For 10 crystals of three elements, the table gives volume per atom, maximum atomic spin moment and formation energy. The values come from PBE+U calculations that I run in VASP 6.6.1. The mean atomic mass is not a calculated result. It follows from the formula alone.

```
crystal              volume per atom (Å³)  mean atomic mass (u)  max. spin moment of an atom (μB)  formation energy (eV/atom)
EuIn4Ni (P2_1/m)                     23.7                   112                              6.73                      -0.330
Eu3Tl4Si6 (P-3m1)                    26.0                   111                              6.73                       0.009
Gd6Mg7Cu16 (Fm-3m)                   18.1                    73                              7.00                      -0.146
GdMg4Zn8 (C2/m)                      18.2                    60                              6.98                      -0.129
CsVO2 (Cmce)                         21.6                    54                              1.90                      -2.165
V2In4O9 (Pbam)                       16.1                    47                              1.82                      -1.866
MnWO5 (P4/n)                         12.7                    46                              3.16                      -1.742
Ba3Mn10O17 (R-3m)                    13.2                    41                              4.42                      -2.221
Ga2Co4O7 (P6_3/mmc)                  11.6                    37                              2.67                      -1.628
K2MnO3 (Cmcm)                        16.0                    30                              2.98                      -1.828
```

Crystals with a higher formation energy mostly have a larger maximum atomic spin moment as well, though not without exception. Against this tendency, Ga2Co4O7 has a higher formation energy than Ba3Mn10O17 (-1.628 eV/atom against -2.221 eV/atom) and yet a smaller maximum atomic spin moment (2.67 μB against 4.42 μB). The maximum atomic spin moment is largest for Gd6Mg7Cu16, at 7.00 μB, and smallest for V2In4O9, at 1.82 μB. The mean maximum atomic spin moment is 2.83 μB among the crystals that contain oxygen (there are 6) and 6.86 μB among the others.